Densities of states near the Fermi level computed for crystals that contain barium

I calculated the densities of states near the Fermi level of 13 crystals that contain barium with PBE, using FLEUR, and the values are collected in the table below. All structures had been relaxed with PBEsol first, and I used them as they were. The mean atomic mass I list is simply worked out from the formula of each crystal.

| crystal | structure | DOS within 0.2 eV of the Fermi level (states/eV per atom) | mean atomic mass (u) |
|---|---|---|---|
| BaAl4 | I4/mmm | 0.265 | 49 |
| Ba2TiNbO6 | P4/mmm | 0.224 | 51 |
| BaNb2SnO6 | P4/mmm | 0.305 | 54 |
| BaNa2BrN | P4/mmm | 0.301 | 55 |
| BaSrSi4 | P2/m | 0.273 | 56 |
| BaNi2As2 | I4/mmm | 0.770 | 81 |
| BaRu2As2 | I4/mmm | 0.341 | 98 |
| BaSr3 | Fm-3m | 1.376 | 100 |
| BaAg2As2 | I4/mmm | 0.387 | 101 |
| BaGe | Cmcm | 0.312 | 105 |
| BaSn2PbSe6 | P4/mmm | 0.406 | 106 |
| BaCdPb2 | Amm2 | 0.416 | 166 |
| BaPt5 | P6/mmm | 0.601 | 185 |

As far as I can see, mean atomic mass and density of states near the Fermi level tend to rise together here. One case that goes against this is BaGe and BaNi2As2: BaGe has the higher mean atomic mass of the two (105 u against 81 u), yet its density of states near the Fermi level of 0.312 states/eV per atom is lower than the 0.770 states/eV per atom of BaNi2As2.